For 14 crystals of space group P-6m2, the density of states near the Fermi level and Fermi velocity were calculated with PBEsol using GPAW 26.7.0. The results are collected in the following table. All calculations start from geometries relaxed with PBE. The mean atomic mass listed in the table is not a calculated result. It follows directly from the chemical formula.

| crystal | mean atomic mass (u) | DOS within 0.2 eV of the Fermi level (states/eV per atom) | mean Fermi velocity (×10⁵ m/s) |
|---|---|---|---|
| LiZnB2 | 23.5 | 0.16 | 10.3 |
| ZrVN2 | 42.5 | 0.51 | 3.0 |
| LiInPCl | 47.0 | 0.93 | 2.2 |
| NbMoN2 | 54.2 | 0.46 | 4.8 |
| Al2CuAg | 56.3 | 0.27 | 8.6 |
| LiInAsCl | 58.0 | 1.14 | 2.2 |
| Fe2CoPd | 69.3 | 1.27 | 2.3 |
| HfWC2 | 96.6 | 0.32 | 7.0 |
| HfWN2 | 97.6 | 0.16 | 2.6 |
| Pd2TeSe | 104.9 | 0.55 | 5.1 |
| VWSb2 | 119.6 | 0.89 | 2.5 |
| WMoSb2 | 130.8 | 0.54 | 4.8 |
| TaWSb2 | 152.1 | 0.69 | 3.5 |
| MgPb3 | 161.5 | 0.49 | 10.7 |

A higher density of states near the Fermi level generally goes together with a lower Fermi velocity in this table. Pd2TeSe and HfWN2 run against this tendency. Pd2TeSe has the higher density of states near the Fermi level of the two (0.55 states/eV per atom against 0.16 states/eV per atom), yet its Fermi velocity is higher (5.1 ×10⁵ m/s against 2.6 ×10⁵ m/s).